For 11 hafnium-doped crystals the distance to the site's neighbours, maximum gap near the Fermi level and change in volume per atom were computed with PBEsol, using VASP 6.6.1, and the results are listed below.

| crystal | crystal structure | defect | mean distance to neighbours (Å) | max. gap near the Fermi level (eV) | change in volume (%) |
|---|---|---|---|---|---|
| Y2Si2O7 | C2/m | Hf-doped, cell of 33 atoms | 2.142 | 4.5 | -1.692 |
| LaTaO4 | Cmc2_1 | Hf-doped, cell of 24 atoms | 2.055 | 3.5 | 1.328 |
| LaYNb2O8 | C2 | Hf-doped, cell of 24 atoms | 2.003 | 3.5 | 0.446 |
| ScTaO4 | Pc | Hf-doped, cell of 24 atoms | 2.126 | 3.1 | 1.611 |
| TiWO5 | Pmc2_1 | Hf-doped, cell of 28 atoms | 2.012 | 2.4 | 3.063 |
| Ta2O5 | Cmmm | Hf-doped, cell of 28 atoms | 2.060 | 2.3 | 1.202 |
| Si3Bi2O9 | P6_3/m | Hf-doped, cell of 28 atoms | 2.047 | 2.3 | 0.037 |
| ScInN2 | R-3m | Hf-doped, cell of 28 atoms | 2.212 | 1.8 | 0.534 |
| YScInN3 | P3m1 | Hf-doped, cell of 24 atoms | 2.250 | 1.0 | -1.916 |
| TiPtSn | half-Heusler | Hf-doped, cell of 24 atoms | 2.696 | 0.8 | 1.001 |
| LuNiSb | half-Heusler | Hf-doped, cell of 24 atoms | 2.579 | 0.3 | -1.061 |

Hf-doped Y2Si2O7 has the largest maximum gap near the Fermi level, at 4.5 eV, while Hf-doped LuNiSb has the smallest, at 0.3 eV. The maximum gap near the Fermi level and the distance to the site's neighbours broadly run in opposite directions here. A larger maximum gap near the Fermi level usually means a smaller distance to the site's neighbours, though not in every case. An example that does not fit is Hf-doped Y2Si2O7 against Hf-doped TiWO5: 4.5 eV against 2.4 eV in maximum gap near the Fermi level, but 2.142 Å against 2.012 Å in distance to the site's neighbours, so the distance to the site's neighbours of Hf-doped Y2Si2O7 is larger.